Table of formation energies for a set of crystals that contain carbon

For this screening we calculated the formation energies of 13 crystals that contain carbon using PBEsol as implemented in GPAW 26.7.0, and the results are collected in the table. The column with the mean atomic mass needs no calculation, since it follows from the chemical formula.

| crystal | formation energy (eV/atom) | mean atomic mass (u) |
|---|---|---|
| Hf4P4C (I4/mmm) | -0.4759 | 94 |
| Zr2Hf2C3N (I4/mmm) | -1.2548 | 74 |
| TaNb2C3 (P-3m1) | -0.6615 | 67 |
| TaVC2 (R-3m) | -0.5506 | 64 |
| AlGaMo4C2 (P-6m2) | -0.2112 | 63 |
| TaSiC2 (I-42d) | 0.1771 | 58 |
| MoSiC (I4mm) | 0.3224 | 45 |
| SiGe2SnC4 (I2_12_12_1) | 0.3474 | 43 |
| TaNb3Si4C8 (I-4m2) | 0.2413 | 42 |
| TaSi5SnC5 (Cm) | 0.1816 | 42 |
| Si3Ge2C (Cmc2_1) | 0.0858 | 40 |
| Si5GeC2 (Cm) | 0.4370 | 30 |
| Si2C (Imma) | 0.3826 | 23 |

At the top of the range, the formation energy of Si5GeC2 is highest, at 0.4370 eV/atom. At the bottom sits Zr2Hf2C3N, with -1.2548 eV/atom. There is a general tendency for a higher formation energy to come with a lower mean atomic mass, with some exceptions. An exception to this trend shows up with MoSiC and Si3Ge2C. Although MoSiC has the higher formation energy of the two (0.3224 eV/atom against 0.0858 eV/atom), its mean atomic mass is higher, at 45 u against 40 u.

These results don't show which of the crystals can be made in practice, and a few of them exist only on paper.